The following table holds results for 8 crystals that contain nitrogen, namely their density, refractive index and static permittivity. These were computed with PBE in the unnamed code. No calculation is involved in the mean atomic mass, which is obtained from the formula.

| crystal | structure | density (g/cm³) | long-wavelength refractive index | static relative permittivity | mean atomic mass (u) |
|---|---|---|---|---|---|
| Si9Ge3N16 | P1 | 3.683 | 2.12 | 9 | 25 |
| CaMg2N2 | P-3m1 | 2.894 | 2.42 | 19 | 23 |
| AlGa4InN6 | Cm | 5.725 | 2.47 | 11 | 42 |
| Al2BN3 | Cmc2_1 | 3.326 | 2.18 | 10 | 18 |
| Ga3AlN4 | Cm | 5.284 | 2.36 | 10 | 37 |
| Ga3PN2 | Cmc2_1 | 5.193 | 2.86 | 13 | 45 |
| YAlInN3 | P-3m1 | 6.242 | 2.91 | 60 | 45 |
| Si2GeN4 | P2_1/m | 3.881 | 2.14 | 9 | 26 |

At 6.242 g/cm³, the density of YAlInN3 is the highest in this set, while CaMg2N2 has the lowest density, 2.894 g/cm³. In this table, a higher density mostly goes along with a higher mean atomic mass. Ga3PN2 and AlGa4InN6 are one counterexample. The density of AlGa4InN6 (5.725 g/cm³) is higher than that of Ga3PN2 (5.193 g/cm³), but the mean atomic mass of AlGa4InN6 (42 u) is lower than that of Ga3PN2 (45 u). The atoms of Ga3PN2 are heavier than those of AlGa4InN6, yet Ga3PN2 is less dense. The reason is the volume per atom, which is 14.3 Å³ for Ga3PN2 and 12.2 Å³ for AlGa4InN6. Since density is the mean atomic mass divided by this volume, the extra room outweighs the heavier atoms. Taken together, the 3 crystals in the table that contain gallium have a mean density of 5.401 g/cm³. For the other crystals, the mean is 4.005 g/cm³.